Here are 11 films that contain calcium with their band gap and mean nearest-neighbour distance. These values come from r2SCAN calculations run in VASP.

| crystal | crystal structure | film | band gap (eV) | mean nearest-neighbour distance (Å) |
|---|---|---|---|---|
| CaCl2(010) | Pnnm | 12.8 Å | 5.916 | 2.71 |
| CaBrCl(110) | P2/m | 7.1 Å | 5.228 | 2.71 |
| CaLi2SiO4(100) | I-42m | 5.0 Å | 4.037 | 1.77 |
| CaLaAlO4(100) | I4mm | 3.7 Å | 3.596 | 2.03 |
| CaC2(110) | I4/mmm | 10.8 Å | 1.837 | 1.70 |
| CaCd2P2(11-20) | P-3m1 | 4.3 Å | 1.448 | 2.63 |
| CaCuP(11-20) | P6_3/mmc | 6.0 Å | 0.778 | 2.45 |
| Ca2ZnN2(100) | I4/mmm | 3.6 Å | 0.562 | 1.98 |
| CaZrNi2Sb2(11-20) | R3m | 8.7 Å | 0.263 | 2.56 |
| CaBAs(010) | C2/m | 7.1 Å | 0.000 | 2.28 |
| CaSiGe(11-20) | R3m | 7.8 Å | 0.000 | 2.58 |

For these crystals, knowing the band gap doesn't tell you much about the mean nearest-neighbour distance.